**Calculated density, band gap, volume per atom and formation energy of crystals of space group Cmmm that contain thallium**

The table contains 12 crystals of space group Cmmm that contain thallium. For each crystal it shows the density, band gap, volume per atom and formation energy, calculated with PBEsol in VASP.

```
crystal     density (g/cm³)  band gap (eV)  volume per atom (Å³)  formation energy (eV/atom)
YTlBr4                  4.5            2.8                  37.6                       -1.63
TlBiBr4                 5.2            1.1                  38.8                       -0.86
Hf4Tl2Sn               13.7            0.0                  21.5                        0.00
TlFe2                  11.9            0.0                  14.7                        0.59
TlSbI4                  5.2            0.5                  44.4                       -0.57
Hf4TlSn2               12.8            0.0                  21.5                       -0.07
AlTl                    8.3            0.0                  23.2                        0.28
NbTlO4                  7.6            1.4                  13.2                       -1.88
Tl6SiGeF14              7.2            3.4                  16.6                       -2.29
Mg2GaTlI8               5.0            0.0                  36.7                       -0.83
TlBiI4                  5.5            0.8                  46.0                       -0.64
Mg2AlTlI8               4.9            0.4                  36.7                       -0.90
```

In general, the formation energy is lower where the band gap is larger, although there are exceptions. TlSbI4 and Mg2GaTlI8 do not follow this tendency. TlSbI4 has the larger band gap (0.5 eV against 0.0 eV), but its formation energy is higher (-0.57 eV/atom against -0.83 eV/atom). The tendency also fails for TlBiI4 and Mg2AlTlI8. TlBiI4 has the larger band gap of the two (0.8 eV and 0.4 eV), yet the formation energy of TlBiI4, -0.64 eV/atom, is higher than the -0.90 eV/atom of Mg2AlTlI8.